Calculations with PBE in VASP 6.6.1 supply the density and volume per atom of 8 crystals that contain magnesium, and these values make up the table below. The mean atomic mass is given for reference. It is determined by the formula rather than by the calculations. With PBE, calculated volumes generally exceed measured ones by a small amount, so that densities come out slightly too low.

\begin{tabular}{lrrr}
\hline
crystal & mean atomic mass (u) & density (g/cm³) & volume per atom (Å³) \\
\hline
Mg3Bi2 (P-3m1) & 98.17 & 5.7 & 28.56 \\
Mg3Hg3Se5S (Cm) & 91.80 & 5.4 & 28.12 \\
MgIn (Amm2) & 69.56 & 4.7 & 24.39 \\
MgZn2O3 (Cm) & 33.84 & 4.6 & 12.32 \\
MgSnO2 (Imma) & 43.75 & 4.1 & 17.89 \\
Mg3TeSeS (Imm2) & 51.92 & 3.1 & 27.78 \\
Mg14ZnSn (Amm2) & 32.77 & 2.4 & 22.38 \\
SrMg2 (I4/mmm) & 45.41 & 2.4 & 31.97 \\
\hline
\end{tabular}

A general tendency may be observed here: the larger the volume per atom, the higher, as a rule, the mean atomic mass. The tendency does not hold in every case. Compare SrMg2 and Mg3Hg3Se5S: the former has the larger volume per atom (31.97 Å³ against 28.12 Å³), but its mean atomic mass is lower (45.41 u against 91.80 u). Among these crystals, SrMg2 has the largest volume per atom and MgZn2O3 the smallest.